Here are 7 sheets that contain carbon together with their minimum direct gap, layer spacing and energy above the bulk. These values are calculated, not measured: the method is PBE+D3(BJ), and the program is VASP.

| crystal | form | minimum direct gap (eV) | layer spacing (Å) | energy above the bulk (J/m²) |
|---|---|---|---|---|
| Si3GeC2O4 | 2 layers | 1.7 | 6.261 | 0.401 |
| Ge2CO2 | 5 layers | 1.5 | 6.220 | 0.382 |
| VSbC2 | 2 layers | 1.0 | 6.914 | 0.466 |
| H6CNF | 3 layers | 1.0 | 4.495 | 0.584 |
| Ti2CO2 | 2 layers | 1.0 | 5.963 | 0.574 |
| SiPbCS | 2 layers | 0.4 | 7.898 | 0.235 |
| GaBiCS | 2 layers | 0.3 | 8.021 | 0.375 |

The layer spacing ranges from 4.495 Å for H6CNF up to 8.021 Å for GaBiCS. In most rows, the layer spacing is smaller when the energy above the bulk is higher. This is a tendency rather than a strict rule. An exception appears with VSbC2 and Ge2CO2. Although VSbC2 has the higher energy above the bulk (0.466 J/m² against 0.382 J/m²), its layer spacing of 6.914 Å is larger than the 6.220 Å of Ge2CO2. The energy above the bulk alone does not settle the layer spacing. For Ge2CO2 and GaBiCS, the energy above the bulk is 0.382 J/m² and 0.375 J/m², nearly equal, but the layer spacing is 6.220 Å and 8.021 Å.